# Poisson's ratio and effective hole mass of crystals of three elements

Here 12 crystals of three elements appear with their Poisson's ratio and effective hole mass, each computed with rev-vdW-DF2 using Quantum ESPRESSO.

| crystal | structure | Poisson's ratio | hole mass (mₑ) |
|---|---|---|---|
| W3Se5S | Cm | 0.2162 | 0.9 |
| GaInS2 | Cm | 0.2332 | 0.4 |
| AlSiTe | R-3m | 0.2270 | 0.3 |
| B2PN | P-6m2 | 0.2934 | 0.1 |
| AlSiSe | R-3m | 0.2485 | 0.3 |
| Ge2TeS | R3m | 0.2399 | 0.2 |
| WMoS4 | P-6m2 | 0.2173 | 0.7 |
| MgH2O2 | P-3m1 | 0.1926 | 1.3 |
| LaTeCl | P6_3mc | 0.3272 | 1.4 |
| Al2SeS | R3m | 0.2468 | 0.5 |
| CdH2O2 | P-3m1 | 0.2862 | 1.2 |
| Al2TeSe | R3m | 0.2498 | 0.3 |

The Poisson's ratio ranges from 0.1926 for MgH2O2 to 0.3272 for LaTeCl. Knowing the effective hole mass tells us little about the Poisson's ratio here.